I ran TPSS calculations in VASP for 8 crystals of three elements. The table gives their band gap and effective hole mass. The structures were not relaxed with the method used here. That step was done with PBE. Unlike the other columns, the mean atomic mass is fixed by the formula.

| crystal | band gap (eV) | hole mass (mₑ) | mean atomic mass (u) |
|---|---|---|---|
| Si2P2O (Cmc2_1) | 1.63 | 0.85 | 26.82 |
| Mg4ZrN4 (P-43m) | 2.43 | 1.23 | 27.16 |
| Zr3Si3N8 (R3) | 2.50 | 1.97 | 33.57 |
| TaBiO4 (Cmmm) | 1.91 | 0.41 | 75.65 |
| SiSnSe4 (P2) | 1.08 | 1.05 | 77.11 |
| Zn2TeSe (P3m1) | 0.63 | 0.23 | 84.33 |
| In2TeSe (Pmn2_1) | 0.73 | 0.56 | 109.05 |
| CdPbSe2 (P3m1) | 1.16 | 0.66 | 119.39 |

For effective hole mass, Zr3Si3N8 is at the top with 1.97 mₑ. Zn2TeSe is at the bottom with 0.23 mₑ. Crystals with a larger effective hole mass mostly have a larger band gap as well. It is a tendency, not a strict rule. SiSnSe4 is one case that doesn't fit. Its effective hole mass of 1.05 mₑ is larger than the 0.41 mₑ of TaBiO4. Its band gap of 1.08 eV is smaller than the 1.91 eV of TaBiO4.